Summary of mean nearest-neighbour distance, density and minimum direct gap for crystals that contain beryllium

The following table gives mean nearest-neighbour distance, density and minimum direct gap for 7 crystals that contain beryllium. These are calculated values, obtained with VASP 6.6.1 at the SCAN+rVV10 level. The mean atomic mass is derived from the formula, not from the calculations.

| crystal | mean nearest-neighbour distance (Å) | mean atomic mass (u) | density (g/cm³) | minimum direct gap (eV) |
|---|---|---|---|---|
| BeS (P-3m1) | 2.081 | 20.5 | 2.2 | 5.194 |
| Be2SeS (P-4m2) | 2.146 | 32.3 | 3.4 | 3.152 |
| BeSe (P-3m1) | 2.222 | 44.0 | 4.0 | 4.734 |
| BeSnP2 (I-42d) | 2.269 | 47.4 | 4.0 | 1.302 |
| Be2TeSe (I-42d) | 2.293 | 56.1 | 4.8 | 2.497 |
| BeTe (P-3m1) | 2.448 | 68.3 | 4.8 | 2.897 |
| BeSnAs2 (I-42d) | 2.352 | 69.4 | 5.2 | 1.060 |

On the whole, crystals with a larger mean nearest-neighbour distance also have a higher mean atomic mass. Compare BeTe with BeSnAs2: mean nearest-neighbour distance 2.448 Å against 2.352 Å, mean atomic mass 68.3 u against 69.4 u. Here the larger mean nearest-neighbour distance comes with a lower mean atomic mass, contrary to the tendency. Down one group of the periodic table, the mean nearest-neighbour distance climbs step by step: BeS 2.081 Å, BeSe 2.222 Å, BeTe 2.448 Å. Of the crystals listed, BeTe has the largest mean nearest-neighbour distance (2.448 Å) and BeS the smallest (2.081 Å).